## Computed longitudinal speed of sound, volume per atom, density and elastic constant C12 for crystals of three elements

This table covers 10 crystals of three elements. It shows the longitudinal speed of sound, volume per atom, density and elastic constant C12 of each. The values were computed with r2SCAN, using GPAW.

\begin{tabular}{lrrrrr}
\hline
crystal & structure & longitudinal speed of sound (km/s) & volume per atom (Å³) & density (g/cm³) & C12 (GPa) \\
\hline
CdNi3C & Pm-3m & 5.7 & 11.22 & 8.896 & 139 \\
MnCo2Ge & Heusler & 6.4 & 11.56 & 8.817 & 169 \\
MnCo2Si & Heusler & 7.3 & 10.98 & 7.596 & 181 \\
Li2InNi & F-43m & 4.4 & 14.64 & 5.312 & 52 \\
InAlSb2 & P3m1 & 4.1 & 32.01 & 4.997 & 34 \\
Ga3SbP2 & I-4m2 & 5.4 & 23.05 & 4.716 & 26 \\
Cs2SnI6 & Fm-3m & 2.0 & 46.16 & 4.581 & 8 \\
GaCuS2 & I-42d & 5.6 & 18.80 & 4.359 & 69 \\
LiMgAs & half-Heusler & 5.9 & 19.62 & 2.995 & 24 \\
KNaSe & P4/nmm & 3.8 & 31.42 & 2.485 & 15 \\
\hline
\end{tabular}

Crystals with a larger volume per atom mostly have a lower elastic constant C12. This is a tendency, not a strict rule. Compare InAlSb2 with LiMgAs. The volume per atom is larger for InAlSb2, at 32.01 Å³ against 19.62 Å³. The elastic constant C12 of InAlSb2, 34 GPa, is nevertheless higher than that of LiMgAs, 24 GPa. MnCo2Si has the highest elastic constant C12 in the table, at 181 GPa. Cs2SnI6 has the lowest, at 8 GPa.